### Table of maximum zone-centre phonon frequency without LO shift, density and volume per atom for crystals that contain niobium

We calculated the maximum zone-centre phonon frequency without LO shift, density and volume per atom of 8 crystals that contain niobium with MACE-MPA-0 in MACE 0.3.16, and the table summarizes the results. Unlike the other columns, the mean atomic mass follows from the chemical formula and needs no calculation.

```json
[
  {"crystal": "ZrTi3NbN5", "structure": "I4mm", "max. phonon at Γ, no LO shift (cm⁻¹)": 565, "density (g/cm³)": 6.284, "volume per atom (Å³)": 10.511, "mean atomic mass (u)": 40},
  {"crystal": "HfNbO4", "structure": "P4/mmm", "max. phonon at Γ, no LO shift (cm⁻¹)": 625, "density (g/cm³)": 8.615, "volume per atom (Å³)": 10.775, "mean atomic mass (u)": 56},
  {"crystal": "Zr2HfNbN4", "structure": "R3m", "max. phonon at Γ, no LO shift (cm⁻¹)": 483, "density (g/cm³)": 8.979, "volume per atom (Å³)": 11.786, "mean atomic mass (u)": 64},
  {"crystal": "Li2TaNbO6", "structure": "Fm-3m", "max. phonon at Γ, no LO shift (cm⁻¹)": 957, "density (g/cm³)": 5.062, "volume per atom (Å³)": 12.587, "mean atomic mass (u)": 38},
  {"crystal": "HfNbPb2O6", "structure": "Pmm2", "max. phonon at Γ, no LO shift (cm⁻¹)": 577, "density (g/cm³)": 8.976, "volume per atom (Å³)": 14.462, "mean atomic mass (u)": 78},
  {"crystal": "NbS", "structure": "NiAs type", "max. phonon at Γ, no LO shift (cm⁻¹)": 382, "density (g/cm³)": 6.596, "volume per atom (Å³)": 15.729, "mean atomic mass (u)": 62},
  {"crystal": "TaNbRu3W", "structure": "P4mm", "max. phonon at Γ, no LO shift (cm⁻¹)": 180, "density (g/cm³)": 13.372, "volume per atom (Å³)": 15.748, "mean atomic mass (u)": 127},
  {"crystal": "ScTi6Nb", "structure": "P-6m2", "max. phonon at Γ, no LO shift (cm⁻¹)": 210, "density (g/cm³)": 4.940, "volume per atom (Å³)": 17.862, "mean atomic mass (u)": 53}
]
```

Crystals with a higher maximum zone-centre phonon frequency without LO shift mostly have a smaller volume per atom, though this is a tendency and not a strict rule. The trend does not hold for Li2TaNbO6 and ZrTi3NbN5. The maximum zone-centre phonon frequency without LO shift is 957 cm⁻¹ for Li2TaNbO6 and 565 cm⁻¹ for ZrTi3NbN5, while the volume per atom is 12.587 Å³ and 10.511 Å³ respectively, so the volume per atom of Li2TaNbO6 is larger. HfNbPb2O6 and Zr2HfNbN4 do not follow the tendency either. Although the maximum zone-centre phonon frequency without LO shift of HfNbPb2O6 is higher (577 cm⁻¹ versus 483 cm⁻¹), HfNbPb2O6 has a volume per atom that is larger than that of Zr2HfNbN4, 14.462 Å³ versus 11.786 Å³. ScTi6Nb has the largest volume per atom in the table (17.862 Å³), and ZrTi3NbN5 the smallest (10.511 Å³).